The values in the table below are the volume per atom and Debye temperature of 11 crystals that contain magnesium, calculated with PBE+D3(BJ) using SIESTA 5.4.2.

| crystal | structure | volume per atom (Å³) | elastic Debye temperature (K) |
|---|---|---|---|
| Mg6SiGe2 | Immm | 21.18 | 500.43 |
| Mg6SiGeSn | Imm2 | 22.47 | 441.17 |
| MgSiN2 | R3m | 10.92 | 736.60 |
| MgGeN2 | R3m | 12.27 | 543.79 |
| MgSiN2 | P3m1 | 10.95 | 784.11 |
| MgSe | wurtzite | 26.42 | 234.30 |
| MgO | rock salt | 9.47 | 958.10 |
| MgCdO2 | P4/mmm | 11.81 | 505.35 |
| Mg3CdO4 | Pm-3m | 10.80 | 664.31 |
| MgZn3Te2S2 | P3m1 | 25.10 | 238.56 |
| Mg3Ag2S4 | P-43m | 22.34 | 220.16 |

Of all the crystals in the table, MgSe has the largest volume per atom, at 26.42 Å³, while MgO has the smallest, at 9.47 Å³. The Debye temperature and the volume per atom broadly run against each other here, so that a higher Debye temperature usually comes with a smaller volume per atom. An example that does not follow the pattern is MgSiN2 (P3m1), whose Debye temperature of 784.11 K exceeds the 664.31 K of Mg3CdO4, while the volume per atom of MgSiN2 (P3m1) (10.95 Å³) is larger than that of Mg3CdO4 (10.80 Å³). A similar Debye temperature does not guarantee a similar volume per atom: Mg6SiGe2 and MgCdO2 have Debye temperatures of 500.43 K and 505.35 K but volumes per atom of 21.18 Å³ and 11.81 Å³. The mean volume per atom is 10.69 Å³ for the 3 crystals that contain oxygen and 18.96 Å³ for all the others.